Calculated values only: formation energy, density and mean nearest-neighbour distance of 11 crystals of two elements, obtained with the unnamed code at the PBE+D3(BJ) level. Mean atomic masses come from the formulas, not from the calculations.

| crystal | formation energy (eV/atom) | density (g/cm³) | mean nearest-neighbour distance (Å) | mean atomic mass (u) |
|---|---|---|---|---|
| HfO2 (Pca2_1) | -3.51 | 10.4 | 2.0675 | 70.16 |
| TaO2 (P6_3/mmc) | -2.28 | 9.5 | 2.0789 | 70.98 |
| TiCl4 (C2/c) | -1.68 | 2.5 | 2.2559 | 37.93 |
| NbCl5 (I4/m) | -1.28 | 2.8 | 2.3457 | 45.03 |
| CdCl2 (R-3m) | -1.21 | 4.0 | 2.6524 | 61.10 |
| NbBr4 (C2/m) | -1.13 | 4.8 | 2.5369 | 82.50 |
| SnCl4 (C2/c) | -1.04 | 3.1 | 2.4145 | 52.10 |
| TaS2 (rutile) | -1.01 | 6.9 | 2.4132 | 81.69 |
| GaS (P6_3mc) | -0.74 | 3.9 | 2.3413 | 50.89 |
| In4Te3 (R-3m) | -0.25 | 6.7 | 3.0669 | 120.30 |
| BiI (zinc blende) | 0.43 | 5.4 | 3.2195 | 167.94 |

At 10.4 g/cm³, the density of HfO2 is the highest in the set, while TiCl4 sits at the bottom with 2.5 g/cm³. Broadly, where the density is higher, the mean atomic mass is higher too.

HfO2 and BiI go against this: HfO2 has the higher density (10.4 g/cm³ against 5.4 g/cm³), yet its mean atomic mass is lower, 70.16 u against 167.94 u. Density is mean atomic mass over volume per atom. For BiI the atoms are heavier, but the volume per atom is 51.4 Å³ against 11.2 Å³ for HfO2. This larger volume makes BiI the less dense crystal. Averaged over the 4 crystals that contain chlorine, the density is 3.1 g/cm³, against 6.8 g/cm³ for the rest.